**Distance to the site's neighbours and change in volume per atom of point defects in crystals that contain tantalum**

Below are distance to the site's neighbours and change in volume per atom for 17 point defects in crystals that contain tantalum. The values come from PBEsol calculations run in GPAW.

```
crystal     crystal structure                                            defect  mean distance to neighbours (Å)  change in volume (%)
Ta                        bcc                                          12.5% Mo                             2.83                  -1.8
TaNbC2                 P4/mmm                                            25% Ti                             2.20                  -1.1
TaAs2                    C2/m                                           8.33% P                             2.65                  -0.9
TiTaAl6                P4/mmm                         W-doped, cell of 32 atoms                             2.80                  -0.8
Ta6SnPb                  Pm-3                        In-doped, cell of 32 atoms                             2.93                  -0.3
TaNbSb2                    P1                                            25% Ti                             2.75                  -0.2
TaGe2                  P6_222                        Al-doped, cell of 27 atoms                             2.77                  -0.1
HfTaNb2C4                Cmmm                                             25% O                             2.33                   0.1
TaSiC2                   P3m1                         V-doped, cell of 36 atoms                             2.00                   0.3
Ta2Mo3C5                P-6m2                                             20% O                             2.24                   0.4
TaCu3Se4                P-43m                        Te-doped, cell of 32 atoms                             2.59                   0.9
TaVBe2B2                P-6m2                         W-doped, cell of 24 atoms                             2.38                   1.0
Ta2Nb2AsP3                 C2                        Sn-doped, cell of 32 atoms                             2.67                   1.4
TaCo2Mo                  Cmmm                                            25% Pd                             2.68                   4.4
ScTaH2                   Pmmm  25% Bi, −0.75% biaxial strain in the (001) plane                             2.45                   4.5
TaAgS3                   Pnma                                            25% Ca                             2.74                   5.0
TaMo5                    Cmmm                                            20% Pb                             2.85                   7.3
```

Of all entries, TaMo5 with 20% Pb shows the largest change in volume per atom (7.3 %) and Ta with 12.5% Mo the smallest (-1.8 %). Sorting by change in volume per atom does not bring out any clear order in distance to the site's neighbours. Split the table into the 3 crystals that contain molybdenum and the rest. The mean change in volume per atom is 4.0 % in the first group and 0.6 % in the second.